## A table of mean nearest-neighbour distance and density for crystals of space group P2 that contain silicon

We report the mean nearest-neighbour distance and density of 8 crystals of space group P2 that contain silicon, calculated at the r2SCAN level with VASP. The mean atomic mass comes from the formula alone and needs no calculation.

<table>
<tr><th>crystal</th><th>mean nearest-neighbour distance (Å)</th><th>density (g/cm³)</th><th>mean atomic mass (u)</th></tr>
<tr><td>ZrWSi4</td><td>2.5628</td><td>7.239</td><td>64.6</td></tr>
<tr><td>HfTiMo2Si8</td><td>2.5264</td><td>6.275</td><td>53.6</td></tr>
<tr><td>SiGe3O8</td><td>1.8209</td><td>5.896</td><td>31.2</td></tr>
<tr><td>ZrTiSi2Ge2</td><td>2.6100</td><td>5.819</td><td>56.8</td></tr>
<tr><td>TiNbMoSi6</td><td>2.5338</td><td>5.364</td><td>45.0</td></tr>
<tr><td>Si3SnO8</td><td>1.7778</td><td>5.289</td><td>27.6</td></tr>
<tr><td>Si2GeSn3O12</td><td>1.7246</td><td>3.956</td><td>37.6</td></tr>
<tr><td>ZrSiO4</td><td>1.7088</td><td>2.695</td><td>30.6</td></tr>
</table>

As a general tendency, the density is higher in crystals whose mean nearest-neighbour distance is larger. The trend does not hold for ZrTiSi2Ge2 and HfTiMo2Si8. Although ZrTiSi2Ge2 has the larger mean nearest-neighbour distance (2.6100 Å versus 2.5264 Å), its density of 5.819 g/cm³ is lower than the 6.275 g/cm³ of HfTiMo2Si8. Among these crystals, ZrWSi4 has the highest density (7.239 g/cm³) and ZrSiO4 the lowest (2.695 g/cm³).